The band gaps of 11 crystals that contain cadmium were calculated with PBE+U in VASP, and the results are collected in the following table. No calculation is needed for the mean atomic mass, which follows from the composition given by the formula.

```
crystal     structure  band gap (eV)  mean atomic mass (u)
ZnCdF4           Cmmm          3.391                 42.30
Cd2TeS          P-4m2          0.446                 96.12
CdCu3O4          P3m1          0.000                 45.88
MgZnCdSnO4       Pmmm          0.000                 48.10
MnCdSe2            Cm          1.101                 81.32
CaCdF4           Cmmm          4.444                 38.08
MnCdTe2            Cm          1.183                105.64
Mg2ZnCdO4      P4/mmm          0.276                 36.30
CdZnS2          P-4m2          1.525                 60.48
CdGeP2          I-42d          0.600                 61.75
CdAl2O4        spinel          2.680                 32.91
```

A comparison of the band gap and mean atomic mass columns reveals no consistent trend.